Table of shear modulus, elastic constant C11, formation energy and elastic constant C12 for crystals that contain indium

This table covers 10 crystals that contain indium. For each it gives shear modulus, elastic constant C11, formation energy and elastic constant C12, as calculated with PBE+D3(BJ) using Quantum ESPRESSO 7.5.

```
crystal      structure  shear modulus (GPa)  C11 (GPa)  formation energy (eV/atom)  C12 (GPa)
InBAsN           P-6m2                24.75     299.50                      0.4983      152.9
LiInO2          P4/nmm                45.16     165.75                     -1.7134       53.9
InN        zinc blende                51.27     165.06                      0.0305      110.9
In2AsP           P-4m2                28.00     103.68                     -0.1722       27.9
GaInS2           P-6m2                18.34      88.07                     -0.6423       26.9
GaInS2           P-3m1                18.66      87.99                     -0.6341       26.3
In2TeSe            R3m                14.46      56.72                     -0.3575       17.3
InTe             P-6m2                13.63      51.20                     -0.2654       17.6
In2SbI          P6_3mc                 6.27      35.01                     -0.1360       14.9
InSbI3Cl3           P3                 5.91      30.23                     -0.9042       10.0
```

In general, the higher the elastic constant C12, the higher the elastic constant C11. An exception is InN. It has a higher elastic constant C12 than LiInO2 (110.9 GPa and 53.9 GPa), yet a lower elastic constant C11 (165.06 GPa and 165.75 GPa). InBAsN has the highest elastic constant C12 in the table, 152.9 GPa. InSbI3Cl3 has the lowest elastic constant C12, 10.0 GPa.